## Computed surface energy and mean nearest-neighbour distance across films that contain potassium

We report here the surface energy and mean nearest-neighbour distance of 15 films that contain potassium. Each value comes from a SevenNet-l3i5 calculation run in SevenNet 0.13.0.

```
crystal          crystal structure    film  surface energy (J/m²)  mean nearest-neighbour distance (Å)
K2Ba3Sr3(11-20)                R3m   7.1 Å                  0.027                                4.208
K3BrCl2(001)                  Immm  20.7 Å                  0.263                                3.180
K2BiSbTe4(010)                C2/m   8.9 Å                  0.158                                3.050
K2PbPCl(100)                  Cmmm   9.8 Å                  0.126                                3.038
KAgBr2(10-10)                P-3m1   7.3 Å                  0.080                                2.966
KZn2Ga2(100)                P4/nmm   4.4 Å                  0.326                                2.737
KTiS2(11-20)                  R-3m   3.7 Å                  0.160                                2.616
KGdSeO(11-20)                  R3m   3.8 Å                  0.322                                2.480
K4HfCS6(010)                  Imm2  17.0 Å                  0.213                                2.390
KNaF2(11-20)                  R-3m   7.0 Å                  0.409                                2.333
KYF4(11-20)                   R-3m   8.1 Å                  0.381                                2.271
KScO2(11-20)                  R-3m   4.8 Å                  1.081                                2.234
KLaHf2O6(100)                I-42m   8.5 Å                  1.023                                2.132
KLaTi2O6(100)                I-42m   8.3 Å                  0.796                                2.014
KCaCO3F(11-20)               P-6m2   7.7 Å                  0.440                                1.786
```

Of all entries, K2Ba3Sr3(11-20) shows the lowest surface energy, 0.027 J/m², and KScO2(11-20) the highest, 1.081 J/m². When the crystals are compared pairwise, the one with the higher surface energy mostly has the smaller mean nearest-neighbour distance. Against this trend, K3BrCl2(001) has a higher surface energy than KAgBr2(10-10) (0.263 J/m² versus 0.080 J/m²), and still the mean nearest-neighbour distance of K3BrCl2(001) is larger: 3.180 Å against 2.966 Å. Averaged over the 5 crystals that contain oxygen, the surface energy is 0.732 J/m². For the remaining crystals the average is 0.214 J/m².